Below are the effective hole mass, band gap and effective electron mass of 6 crystals of three elements. We calculated them with r2SCAN, using VASP. The calculations used structures already relaxed with a different method, PBEsol. The mean atomic mass is not a calculated result. It follows directly from the formula.

| crystal | structure | mean atomic mass (u) | hole mass (mₑ) | band gap (eV) | electron mass (mₑ) |
|---|---|---|---|---|---|
| CaPbF4 | R-3m | 54 | 4.308 | 5.0 | 0.58 |
| LaGdO3 | P3m1 | 69 | 1.293 | 4.2 | 0.89 |
| Y3ScO6 | P3m1 | 41 | 1.044 | 4.2 | 1.22 |
| GaAlN2 | C2/m | 31 | 0.639 | 2.5 | 0.33 |
| CaSc2Sn2 | P4mm | 73 | 0.590 | 0.3 | 0.54 |
| Cd2PI | R3m | 96 | 0.175 | 0.5 | 0.11 |

The largest band gap belongs to CaPbF4, with 5.0 eV. The smallest band gap belongs to CaSc2Sn2, with 0.3 eV. Compare the effective hole mass with the band gap. In most cases the crystal whose effective hole mass is larger also has the larger band gap. CaSc2Sn2 and Cd2PI break the pattern. With 0.590 mₑ against 0.175 mₑ, CaSc2Sn2 has the larger effective hole mass. Its band gap of 0.3 eV is smaller than the 0.5 eV of Cd2PI.